## Crystals that contain tellurium: band gap, density and refractive index

For 12 crystals that contain tellurium the calculated band gap, density and refractive index are given below. The calculations used PBE and were run in VASP 6.6.1.

```
crystal,band gap (eV),density (g/cm³),long-wavelength refractive index
ScBiTeO2 (I4mm),0.59,7.36,3.643
TaCu3Te4 (P-43m),1.15,6.74,2.988
NaYbTe2 (R-3m),1.26,5.99,2.708
MgZnTe2 (P-4m2),1.48,4.48,2.659
Zn2BeTeS2 (Imm2),1.30,4.37,2.585
Ga2TeS2 (I4_1md),2.00,4.07,2.510
TeO2 (P4_32_12),2.80,5.61,2.367
Mg2TeSe (P-4m2),1.94,3.48,2.268
K3NaTe2 (P-4m2),2.03,2.53,1.921
Cs2TeBr6 (Fm-3m),2.16,3.99,1.902
Cs2Te (antifluorite),1.83,3.57,1.876
Rb2Te (antifluorite),1.88,3.11,1.856
```

On the whole, the refractive index rises with the density: where the density is higher, the refractive index is mostly higher too. The tendency does not hold for TeO2 and Zn2BeTeS2. Although TeO2 has the higher density, 5.61 g/cm³ compared with 4.37 g/cm³, its refractive index of 2.367 is lower than the 2.585 of Zn2BeTeS2. Cs2TeBr6 and Mg2TeSe form another exception: Cs2TeBr6 has the higher density (3.99 g/cm³ against 3.48 g/cm³), yet its refractive index, 1.902, is lower than the 2.268 of Mg2TeSe. Of all entries, ScBiTeO2 shows the highest refractive index (3.643) and Rb2Te the lowest (1.856).